# Computed band gap and volume per atom of crystals that contain hafnium

We calculated band gap and volume per atom for 13 crystals that contain hafnium. The method was PBE+U, and the program was VASP 6.6.1. Whether all of these crystals can be made is not shown by the calculations. Some exist only on paper.

| crystal | structure | band gap (eV) | volume per atom (Å³) |
|---|---|---|---|
| HfO2 | P4_2/nmc | 4.68 | 11.2 |
| ZrHfO4 | I-4m2 | 4.04 | 14.4 |
| HfO2 | P4_2/mnm | 3.90 | 12.7 |
| SrHf2PbO6 | Pmm2 | 3.37 | 14.4 |
| Zr2HfTiO8 | C222 | 3.17 | 13.8 |
| HfTiPb2O6 | R3m | 2.87 | 13.7 |
| HfPbO3 | cubic perovskite | 2.42 | 14.3 |
| HfTiPb2O6 | P4/mmm | 2.24 | 13.5 |
| Ce3HfO8 | P4/mmm | 2.17 | 13.1 |
| CsHfCuN2 | P-4m2 | 0.54 | 19.9 |
| RbHfCuN2 | P-4m2 | 0.52 | 18.8 |
| HfB2 | P6/mmm | 0.00 | 9.9 |
| Hf3GeO8 | Pm-3m | 0.00 | 10.6 |

Averaged over the 10 crystals that contain oxygen, the band gap is 2.89 eV. The remaining crystals give 0.35 eV. In these data, the volume per atom does not follow the band gap in any clear way.